Calculated values of density and volume per atom for crystals that contain scandium

We calculated the density and volume per atom of 9 crystals that contain scandium with LDA as implemented in VASP 6.6.1, and the values are collected in the table. The mean atomic mass column was determined from the composition alone and did not depend on the calculations.

| crystal | structure | density (g/cm³) | mean atomic mass (u) | volume per atom (Å³) |
|---|---|---|---|---|
| YScO3 | P6_3/mmc | 4.7 | 36.4 | 13.0 |
| ScB2 | P6/mmm | 3.8 | 22.2 | 9.6 |
| ScCo3B2 | P6/mmm | 7.0 | 40.6 | 9.7 |
| Sc2Al | P6_3/mmc | 3.2 | 39.0 | 19.9 |
| NaSc3 | Cu3Au type | 2.8 | 39.5 | 23.8 |
| Na3Sc | Cu3Au type | 1.6 | 28.5 | 28.9 |
| ScAl2 | cubic Laves | 3.2 | 33.0 | 17.3 |
| ScPd | CsCl type | 7.4 | 75.7 | 16.9 |
| ScCu | CsCl type | 5.7 | 54.3 | 15.9 |

Crystals with a larger volume per atom generally had a lower density, although the trend was not strict. For ScPd and ScB2, the relation was reversed: ScPd had the larger volume per atom (16.9 Å³, compared with 9.6 Å³), yet its density (7.4 g/cm³) was higher than that of ScB2 (3.8 g/cm³). ScPd has more volume per atom than ScB2 but is still denser. The reason is that its atoms are heavier on average, at 75.7 u compared with 22.2 u. Although the volume per atom of ScB2 (9.6 Å³) was close to that of ScCo3B2 (9.7 Å³), the density differed markedly, at 3.8 g/cm³ against 7.0 g/cm³.